**Sheets that contain tellurium: mean nearest-neighbour distance, layer spacing and minimum direct gap**

Values of mean nearest-neighbour distance, layer spacing and minimum direct gap are given for 8 sheets that contain tellurium. All were calculated with r2SCAN+D3(BJ) in GPAW.

```
crystal                    form  mean nearest-neighbour distance (Å)  layer spacing (Å)  minimum direct gap (eV)
InTe                   2 layers                                2.807              8.939                    1.510
Bi2Te2S    parallel, Te over Te                                3.013             11.049                    1.238
In2Te5                 2 layers                                2.806              6.856                    1.405
Ga5InTe6               2 layers                                2.572              8.577                    1.672
WTeSe                  3 layers                                2.598              6.689                    0.820
Bi2Te2Se   parallel, Te over Se                                3.014             11.227                    0.946
InSbTe2Se              2 layers                                2.918             10.005                    0.481
HgPbTe2    parallel, Te over Hg                                2.886              8.571                    0.753
```

The largest layer spacing in the table belongs to Bi2Te2Se (11.227 Å), the smallest layer spacing to WTeSe (6.689 Å). The table shows a tendency for the layer spacing to be larger in crystals whose mean nearest-neighbour distance is larger.

Against the trend, In2Te5, although its mean nearest-neighbour distance (2.806 Å) is larger than that of Ga5InTe6 (2.572 Å), has a layer spacing of 6.856 Å, which is smaller than the 8.577 Å of Ga5InTe6. Although InTe and In2Te5 are close in mean nearest-neighbour distance, at 2.807 Å and 2.806 Å, they differ clearly in layer spacing, at 8.939 Å and 6.856 Å.